### Computed density and lattice parameter a across crystals of space group P4/nbm

The table below lists the density and lattice parameter a of 7 crystals of space group P4/nbm, all calculated with SevenNet-0 in SevenNet.

| crystal | density (g/cm³) | a (Å) |
|---|---|---|
| HfGeO4 | 8.371 | 5.1378 |
| ZrHfO4 | 8.185 | 5.1438 |
| BaSn2PbO6 | 7.829 | 5.8564 |
| HfTiO4 | 7.622 | 5.0900 |
| ZrGeO4 | 5.874 | 5.2013 |
| YNbO4 | 5.392 | 5.4347 |
| ZrSiO4 | 5.060 | 5.1422 |

Of all the crystals here, BaSn2PbO6 has the largest lattice parameter a (5.8564 Å), while HfTiO4 has the smallest (5.0900 Å). Knowing the lattice parameter a of a crystal here tells you little about its density, since the two show no clear connection.